Tabulated mean nearest-neighbour distance and surface energy of films that contain molybdenum

For 12 films that contain molybdenum, the mean nearest-neighbour distance and surface energy were calculated with PBE in Quantum ESPRESSO. The values are collected in the following table.

```
crystal          crystal structure    film  mean nearest-neighbour distance (Å)  surface energy (J/m²)
WMo3(0001)                    R-3m   5.5 Å                                2.533                  3.204
TaMo2(110)                    Fmmm   6.6 Å                                2.632                  3.116
Mo3B2(100)                  P4/mbm   6.0 Å                                2.098                  3.080
TiMoC(11-20)                  P3m1   6.0 Å                                2.050                  3.029
TaWMo(010)                    Fmm2   9.2 Å                                2.733                  2.809
Ni4ReMo(100)                  C2/m  11.5 Å                                2.522                  2.494
WMoC2(10-10)                 P-3m1   5.1 Å                                2.110                  2.441
MoSi3C4(11-20)                P3m1   7.8 Å                                1.857                  2.247
NbPd2MoSi2(100)             Pmn2_1   7.4 Å                                2.450                  2.127
HfMoP2(010)                   Imm2   3.4 Å                                2.437                  1.889
WMoSi2Ge2(010)                Cmmm   8.1 Å                                2.560                  1.616
CsFeMoP2(100)                I-4m2   7.9 Å                                2.573                  0.908
```

No clear trend connects the surface energy with the mean nearest-neighbour distance among these crystals. The mean nearest-neighbour distance of TaMo2(110) is 2.632 Å and that of Mo3B2(100) is 2.098 Å, a clear difference, even though their surface energy is nearly equal at 3.116 J/m² and 3.080 J/m².